The table lists lattice parameter b and lattice parameter a for 11 crystals of space group Cmm2 that contain selenium, calculated at the MACE-MPA-0 level with MACE.

```
crystal         b (Å)   a (Å)
Rb2K2SeS4      9.6129  9.4190
CdHg3Te2Se2    9.1738  9.1568
Hf2TiNbSe8     9.1432  9.0279
SiGeSn2Se8     8.8159  8.7942
Zn2CdHgTe2Se2  8.7812  8.7146
MgCd3Se2S2     8.5477  8.4947
Zn3CdSe2S2     8.1040  8.0432
MgZn3Se2S2     8.0136  7.9917
TaCu3Se2S2     8.1203  7.8582
NbCu3Se2S2     8.1352  7.8265
Cu3AsSe2S2     7.7388  7.6614
```

The lattice parameter b tends to follow the lattice parameter a: a larger lattice parameter a usually comes with a larger lattice parameter b. Zn3CdSe2S2 and NbCu3Se2S2 go against this tendency: Zn3CdSe2S2 has the larger lattice parameter a (8.0432 Å against 7.8265 Å), yet its lattice parameter b is smaller (8.1040 Å against 8.1352 Å).